The band gaps given here for 6 crystals of space group R3m that contain nitrogen are computed values. They come from AM05 calculations carried out with VASP 6.6.1. All calculations start from structures that PBEsol had already relaxed. The mean atomic mass is derived from the formula of each crystal. It is not an output of the calculations.

```
crystal     mean atomic mass (u)  band gap (eV)
Al2Ga2InN5                 37.83            1.5
YScGaInN4                  46.80            0.9
Ga3In2N5                   50.88            0.2
Ga4InAs2N3                 58.56            0.0
HfTiCN                     63.09            0.0
Zr2Hf2C3N                  73.68            0.0
```

Mean atomic mass and band gap tend to move in opposite directions. Where the mean atomic mass is higher, the band gap is usually smaller.

The calculations do not establish that each crystal can be made. Some of the crystals exist only on paper.